**Table of point defects in crystals that contain magnesium with their gap between filled and empty levels and outward shift of the neighbours**

I calculated the gap between filled and empty levels and outward shift of the neighbours for 9 point defects in crystals that contain magnesium with r2SCAN, using the unnamed code, and put the results in the table below.

| crystal | crystal structure | defect | gap between filled and empty levels (eV) | mean outward shift of neighbours (Å) |
|---|---|---|---|---|
| Mg2VO3 | Immm | V vacancy, cell of 47 atoms | 0.000 | 0.109 |
| Mg2ZnCdO4 | Cm | Zn vacancy, cell of 31 atoms | 0.000 | 0.273 |
| MgZnSeS | P3m1 | Zn vacancy (next to 3 S and 1 Se), cell of 47 atoms | 0.000 | 0.015 |
| Mg2ZrTiS6 | R3 | Mg vacancy (site 2 of 2), cell of 39 atoms | 0.000 | 0.056 |
| MgSn2Pb2Se5 | Imm2 | Se-on-Pb antisite (site 2 of 2), cell of 30 atoms | 0.470 | 0.059 |
| MgZn2O3 | P3m1 | O vacancy (site 5 of 6), cell of 35 atoms | 1.318 | -0.084 |
| Mg2Zn5O7 | R3m | O vacancy (site 3 of 7), cell of 41 atoms | 1.735 | -0.203 |
| MgZn4SeS4 | R3m | S vacancy (site 1 of 4), cell of 29 atoms | 1.960 | -0.305 |
| MgZnO2 | R-3m | Mg-on-Zn antisite, cell of 64 atoms | 3.465 | -0.021 |

- The largest outward shift of the neighbours here belongs to the Zn vacancy in Mg2ZnCdO4, at 0.273 Å. The smallest outward shift of the neighbours belongs to the S vacancy in MgZn4SeS4, at -0.305 Å.
- Broadly, the crystals with a larger gap between filled and empty levels are the ones with a smaller outward shift of the neighbours, though there are exceptions.
- The Se-on-Pb antisite in MgSn2Pb2Se5 doesn't fit that tendency. Its gap between filled and empty levels is larger than that of the Zn vacancy in MgZnSeS (0.470 eV against 0.000 eV), yet its outward shift of the neighbours is larger (0.059 Å against 0.015 Å).